The table that follows gathers 11 crystals of space group P6_3/mmc together with their elastic constant C13, density and Young's modulus. The values are not measured but calculated, with WC as implemented in SIESTA.

```
crystal	C13 (GPa)	density (g/cm³)	Young's modulus (GPa)
Li3P	3.3	1.4	82
Si	36.8	2.3	146
Li3As	3.9	2.5	78
Li3Sb	1.3	3.0	60
C	7.0	3.5	1100
LuMg2	25.2	5.0	34
LaCuO2	84.5	5.5	78
RbTlTe2	18.3	6.2	23
BaAgBi	21.6	7.8	65
Ag	78.7	10.6	86
Pd	156.3	12.1	123
```

- There is a tendency, though not a strict one, for the density to increase with the elastic constant C13.
- Consider Si and C. The elastic constant C13 is 36.8 GPa for Si and 7.0 GPa for C, so Si has the higher elastic constant C13. Its density, however, is lower: 2.3 g/cm³, as against 3.5 g/cm³.
- Stepping down the group in Li3P 3.3 GPa, Li3As 3.9 GPa, Li3Sb 1.3 GPa does not change the elastic constant C13 in a uniform direction.
- Of the crystals in the table, Pd has the highest elastic constant C13, 156.3 GPa, and Li3Sb the lowest, 1.3 GPa.